Calculated density and volume per atom of crystals of four elements

The density and volume per atom of 10 crystals of four elements are shown below. They were computed with UPET at the PET-OMat-S level. The mean atomic mass is not a calculated result. It follows from the chemical formula.

```
crystal            density (g/cm³)  mean atomic mass (u)  volume per atom (Å³)
KBaHf2O6 (Fm-3m)              7.11                    63                14.700
HfTi2TaN4 (P2/m)             10.15                    64                10.454
ZrHfAlCu (F-43m)              8.12                    90                18.407
Ba2ZnBiAs (Ima2)              5.87                   125                35.284
TiTa2NbB4 (P2/m)              9.41                    68                12.043
GaInBN3 (P3m1)                5.90                    40                11.143
HfTiV2Si4 (Pm)                6.26                    55                14.616
Hf5P3CN (Cm)                 10.58                   101                15.872
Y8Bi3SbS6 (P-6m2)             5.36                    92                28.424
LiCuSi2B2 (P-3m1)             3.27                    25                12.557
```

The volume per atom ranges from 10.454 Å³ for HfTi2TaN4 to 35.284 Å³ for Ba2ZnBiAs. The table shows a tendency. The higher the mean atomic mass, the larger the volume per atom, in most cases. The tendency does not hold for HfTi2TaN4 and LiCuSi2B2. The mean atomic mass of HfTi2TaN4 is higher: 64 u against 25 u. But its volume per atom is smaller: 10.454 Å³ against 12.557 Å³. Calculations of this kind do not show whether all of these crystals can be made. Some of them exist only on paper.